### Point defects in crystals that contain germanium and their calculated maximum gap near the Fermi level and maximum shift of a host atom

The following table presents calculated values of the maximum gap near the Fermi level and maximum shift of a host atom for 15 point defects in crystals that contain germanium. The calculations were performed in GPAW 26.7.0 with PBEsol.

| crystal | crystal structure | defect | max. gap near the Fermi level (eV) | max. shift of a host atom (Å) |
|---|---|---|---|---|
| Si3Ge3N8 | Imm2 | O interstitial, cell of 29 atoms | 1.0 | 0.50 |
| SiGe5N8 | I-4 | Si-on-Ge antisite (site 1 of 2), cell of 28 atoms | 2.1 | 0.10 |
| GeSn2Se6 | – | Sn vacancy, sheet, cell of 26 atoms | 0.4 | 1.13 |
| Ti4PdPt3Ge4 | P-43m | Pd-on-Ge antisite, cell of 24 atoms | 0.2 | 0.09 |
| SiGe2 | C2/m | Ge-on-Si antisite (next to 2 Ge and 2 Si), cell of 36 atoms | 0.3 | 0.04 |
| Si5Ge | C2/m | Ge vacancy, cell of 23 atoms | 0.4 | 0.80 |
| Si3Ge | R3m | Ge vacancy, +1.5% biaxial strain in the (0001) plane, cell of 27 atoms | 0.4 | 0.26 |
| Si2Ge | C2/m | H interstitial, cell of 37 atoms | 0.2 | 0.50 |
| Si7Ge | Cm | Si vacancy (site 5 of 7), cell of 31 atoms | 0.5 | 0.68 |
| SiGe5 | P3m1 | Si-on-Ge antisite (site 2 of 5), cell of 24 atoms | 0.3 | 0.04 |
| SiGe | C2/m | Ge-on-Si antisite (site 3 of 3), cell of 36 atoms | 0.4 | 0.04 |
| GeC | zinc blende | Li interstitial, cell of 33 atoms | 1.4 | 0.08 |
| Si5GeN8 | Pm | N vacancy (site 5 of 8), cell of 27 atoms | 1.3 | 0.18 |
| GeO2 | P4_2/mnm | O vacancy, cell of 23 atoms | 1.3 | 0.11 |
| Si5Ge3 | P-43m | Si-on-Ge antisite, cell of 32 atoms | 0.4 | 0.04 |

For the crystals considered here, the maximum gap near the Fermi level and the maximum shift of a host atom vary largely independently of each other.